### Effective electron masses of crystals of space group R-3m

For 7 crystals of space group R-3m we calculated effective electron masses with LDA, using GPAW 26.7.0, and collected the results in the table. The geometries were taken from an earlier relaxation with PBE. The mean atomic mass needs no calculation, since the formula already fixes it.

\begin{tabular}{lrr}
\hline
crystal & mean atomic mass (u) & electron mass (mₑ) \\
\hline
LiCuH2 & 18.13 & 0.15 \\
SrSnSe2 & 91.07 & 0.20 \\
AlP & 28.98 & 0.21 \\
GaP & 50.35 & 0.25 \\
SrMgBr4 & 71.92 & 0.28 \\
BP & 20.89 & 0.34 \\
NaInF4 & 35.63 & 0.54 \\
\hline
\end{tabular}

For these crystals, the mean atomic mass and the effective electron mass show no evident connection.